## Values of minimum direct gap, electron affinity and ionisation energy in films that contain oxygen

Using SIESTA 5.4.2 and WC, we obtained the minimum direct gap, electron affinity and ionisation energy of 9 films that contain oxygen, listed in the table that follows. Structural relaxation was carried out separately, with PBEsol, ahead of these calculations.

```
crystal         crystal structure    film  minimum direct gap (eV)  electron affinity (eV)  ionisation energy (eV)
Y2O3(0001)                   R-3c  10.0 Å                      3.2                   0.421                    3.47
Ca4As2O(100)               I4/mmm   4.5 Å                      1.7                   1.149                    2.81
Ba2LaNbO6(010)               C2/m   9.1 Å                      2.3                   2.522                    4.83
MgSiO3(100)                  C2/m  15.5 Å                      3.2                   3.378                    6.55
Lu2O3(0001)                 P-3m1   5.7 Å                      3.6                   3.047                    6.39
ZrTiO4(010)                P2_1/m   5.4 Å                      3.4                   3.777                    7.17
Ti2N2O(010)                Cmc2_1   9.0 Å                      2.2                   2.334                    4.49
AlHO2(010)                   Pnma   5.7 Å                      4.5                   2.814                    7.28
La2O3(0001)                 P-3m1  18.1 Å                      4.0                   1.485                    5.39
```

Crystals with a larger minimum direct gap mostly show a higher ionisation energy too, although not every pair need follow this. The trend does not hold for La2O3(0001) and MgSiO3(100). Although the minimum direct gap of La2O3(0001) is larger (4.0 eV versus 3.2 eV), its ionisation energy (5.39 eV) is lower than that of MgSiO3(100) (6.55 eV). Of all the entries, AlHO2(010) reaches the largest minimum direct gap (4.5 eV), while Ca4As2O(100) has the smallest minimum direct gap (1.7 eV).